Calculated formation energy, mean nearest-neighbour distance and minimum optical phonon frequency of crystals of space group Immm

The table below lists formation energy, mean nearest-neighbour distance and minimum optical phonon frequency for 9 crystals of space group Immm. All values were calculated with r2SCAN in the unnamed plane-wave code.

\begin{tabular}{lrrr}
\hline
crystal & formation energy (eV/atom) & mean nearest-neighbour distance (Å) & min. optical phonon at Γ (cm⁻¹) \\
\hline
PdW2B2 & -0.1887 & 2.0709 & 119.7 \\
Sc3In2N5 & -1.2567 & 2.2566 & 112.1 \\
Hf2GeSnO8 & -2.7550 & 1.9688 & 56.5 \\
VCu2 & 0.1211 & 2.4507 & 131.3 \\
TaCu2 & 0.1448 & 2.5910 & 115.0 \\
Si3SnO8 & -2.4978 & 1.7971 & -47.8 \\
NbCu2 & 0.1096 & 2.6104 & 124.0 \\
SrZn2O3 & -2.0604 & 2.1033 & 95.6 \\
WMo3 & -0.0045 & 2.7316 & 135.6 \\
\hline
\end{tabular}

As a general tendency, the mean nearest-neighbour distance is larger in crystals whose minimum optical phonon frequency is higher. PdW2B2 and Sc3In2N5 go against this trend: PdW2B2 has the higher minimum optical phonon frequency of the two (119.7 cm⁻¹ against 112.1 cm⁻¹), yet its mean nearest-neighbour distance is smaller (2.0709 Å against 2.2566 Å). The 3 crystals that contain oxygen have a mean minimum optical phonon frequency of 34.8 cm⁻¹, compared with 123.0 cm⁻¹ for the rest. Down a single group of the periodic table, the minimum optical phonon frequency declines step by step: VCu2 131.3 cm⁻¹, NbCu2 124.0 cm⁻¹, TaCu2 115.0 cm⁻¹.

Negative entries in the table of phonon frequencies stand for imaginary frequencies. Where they occur, the structure is not stable in the form considered.